# Calculated density and mean nearest-neighbour distance of crystals of space group P3m1

Here we compare 13 crystals of space group P3m1 in terms of their density and mean nearest-neighbour distance. The values were computed with PBEsol, using GPAW. Unlike the other columns, the mean atomic mass is not calculated but read off from the formula.

| crystal | density (g/cm³) | mean nearest-neighbour distance (Å) | mean atomic mass (u) |
|---|---|---|---|
| CuAgB2H8 | 3.116 | 1.346 | 16.8 |
| VGaC2 | 5.096 | 1.948 | 36.2 |
| ZnHgO2 | 8.699 | 2.011 | 74.5 |
| GaB2As3 | 5.300 | 2.127 | 52.7 |
| SrGaGeH | 5.112 | 2.135 | 57.7 |
| ZrNb4VN6 | 8.010 | 2.164 | 49.8 |
| GaInAs2 | 5.440 | 2.510 | 83.6 |
| Ni2RhMo | 10.376 | 2.522 | 79.1 |
| HgPtS2 | 8.521 | 2.589 | 114.9 |
| Cd2AsCl | 4.889 | 2.598 | 83.8 |
| Ga2InSb2As | 5.552 | 2.618 | 95.5 |
| NaAlTe2 | 3.700 | 2.649 | 76.3 |
| GeSn2Te2Se | 6.446 | 2.937 | 107.4 |

- The mean nearest-neighbour distance is largest for GeSn2Te2Se (2.937 Å) and smallest for CuAgB2H8 (1.346 Å).
- Crystals with a higher mean atomic mass mostly show a larger mean nearest-neighbour distance too, even if a few do not follow this pattern.
- One exception is ZnHgO2: its mean atomic mass of 74.5 u is higher than that of ZrNb4VN6 (49.8 u), but its mean nearest-neighbour distance, 2.011 Å, is smaller than the 2.164 Å of ZrNb4VN6.